### Computed formation energy, volume per atom and bulk modulus for crystals that contain lead

In this section I turn to 7 crystals that contain lead. Their formation energy, volume per atom and bulk modulus, as listed below, come from calculations with PBEsol that I carried out in VASP 6.6.1. I have included the mean atomic mass for reference. It is taken from the formula, not computed.

```
crystal            mean atomic mass (u)  formation energy (eV/atom)  volume per atom (Å³)  bulk modulus (GPa)
Ba2CaPbO (P4/mmm)                   108                      -1.429                  29.2                42.9
BaSn2PbS4 (C2/m)                     89                      -0.878                  26.4                50.2
LaPb3Te4 (Pm-3m)                    159                      -0.641                  33.8                46.2
Pb3TeSe2 (P-3m1)                    151                      -0.480                  30.0                50.5
Sc2ZnPb (P4/mmm)                     91                      -0.370                  20.6                73.0
Pb4Te3S (Pm-3m)                     155                      -0.356                  31.7                48.1
Ag2PbAsI (P3m1)                     125                      -0.113                  26.7                40.2
```

No crystal in the table exceeds LaPb3Te4 in volume per atom (33.8 Å³), and none falls below Sc2ZnPb (20.6 Å³). By and large, volume per atom and mean atomic mass move in the same direction in this table. A counterexample: Ba2CaPbO (volume per atom 29.2 Å³, mean atomic mass 108 u) and Ag2PbAsI (volume per atom 26.7 Å³, mean atomic mass 125 u). The volume per atom of Ba2CaPbO is larger, yet its mean atomic mass is lower. The volume per atom hardly distinguishes BaSn2PbS4 from Ag2PbAsI, being 26.4 Å³ and 26.7 Å³ respectively. Their mean atomic mass does: 89 u for BaSn2PbS4, 125 u for Ag2PbAsI. The 3 crystals that contain tellurium have a mean volume per atom of 31.8 Å³, the others one of 25.7 Å³.